**Calculated lattice parameter a and minimum optical phonon frequency for crystals of space group Pmmm that contain phosphorus**

The lattice parameter a and minimum optical phonon frequency of 7 crystals of space group Pmmm that contain phosphorus were computed in SevenNet at the SevenNet-0 level and are listed here.

| crystal | a (Å) | min. optical phonon at Γ (cm⁻¹) |
|---|---|---|
| K3Ag3P2 | 4.3768 | -100 |
| Nb4P3C | 3.3862 | -196 |
| LiLaSnP2 | 4.0832 | -74 |
| AlGaPt10P2 | 3.9478 | 29 |
| Ag3Hg3P2 | 4.1653 | -79 |
| LiLaGeP2 | 4.0819 | -106 |
| Ti2Pb2P3F3 | 3.9712 | 37 |

Sorting by the lattice parameter a leaves the minimum optical phonon frequency without a clear pattern. At 4.3768 Å, the lattice parameter a of K3Ag3P2 is the largest in the set, and at 3.3862 Å, that of Nb4P3C is the smallest. In the phonon frequency table, a negative entry stands for an imaginary frequency, which means the structure is not stable as given. Calculations of this kind do not show whether all of these crystals can be made. Some exist only on paper.